Below are 6 crystals of four elements with their band gaps, as calculated in VASP 6.6.1 with M06-HF. All geometries were relaxed with r2SCAN beforehand. The mean atomic mass column is taken from the formula rather than from the calculations.

```
crystal     structure  mean atomic mass (u)  band gap (eV)
GaSiCN           P3m1                    31          9.294
AlSiCN           P3m1                    20          9.164
InSiCN           P3m1                    42          8.507
AlGa2InAs4      P-4m2                    73          5.609
AlAgSiS4          I-4                    42          8.995
AlGa2InP4       P-4m2                    51          5.953
```

On the whole, the band gap and the mean atomic mass move in opposite directions: a larger band gap tends to come with a lower mean atomic mass. The trend breaks for GaSiCN and AlSiCN. GaSiCN has a band gap of 9.294 eV and AlSiCN one of 9.164 eV, yet the mean atomic mass is 31 u for GaSiCN and 20 u for AlSiCN, so higher for GaSiCN. Replacing one element by the next one down its group does not shift the band gap consistently (AlSiCN 9.164 eV, GaSiCN 9.294 eV, InSiCN 8.507 eV).

Calculations like these don't tell us whether all of these crystals can actually be made, and some of them exist only on paper.